We calculated the minimum optical phonon frequency and formation energy of 10 crystals of three elements with PET-OMat-S as implemented in UPET, and the table that follows reports the values obtained.

```
crystal               min. optical phonon at Γ (cm⁻¹)  formation energy (eV/atom)
TaVSe4 (Cmmm)                                      18                     -0.5893
K2PdAs2 (Cmcm)                                     46                     -0.4925
NiAg2Ru (Heusler)                                 110                      0.6382
In3BrCl2 (P-6m2)                                   12                     -0.8792
ZnTl2Cl4 (P2_1)                                    18                     -1.2781
Pb5TeS4 (I4/m)                                    -48                     -0.4943
Co2BiP (P-6m2)                                     80                     -0.0747
Mn2TeS (P3m1)                                      41                     -0.2591
RuWSi (half-Heusler)                              212                     -0.1444
La2AsN (P3m1)                                      40                     -1.0728
```

As a rule, though not without exceptions, the crystals with a higher formation energy are also those with a higher minimum optical phonon frequency. An exception to the trend appears when Pb5TeS4 is compared with La2AsN. The formation energy of Pb5TeS4, -0.4943 eV/atom, is higher than that of La2AsN, -1.0728 eV/atom, and still its minimum optical phonon frequency is lower, -48 cm⁻¹ against 40 cm⁻¹. For the phonon frequencies tabulated below, a negative sign marks an imaginary frequency. Such a frequency signals that the structure, in the form used for the calculation, is not stable.